Computed values of volume per atom and formation energy for crystals of space group C2/m

The following table holds calculated volume per atom and formation energy for 7 crystals of space group C2/m. The calculations used PBE and were run in GPAW 26.7.0.

```
crystal    volume per atom (Å³)  formation energy (eV/atom)
HfTi3S2O6                  13.1                       -2.45
BaSb2                      37.1                       -0.67
NbTe2                      27.1                       -0.47
ZnPtSe2                    21.4                       -0.30
Co3PdGe4                   14.2                       -0.21
NbW7                       16.3                       -0.04
In3Pb2                     29.1                        0.00
```

Of the crystals in the table, In3Pb2 has the highest formation energy, 0.00 eV/atom, and HfTi3S2O6 the lowest formation energy, -2.45 eV/atom. Knowing the volume per atom of a crystal here says little about its formation energy.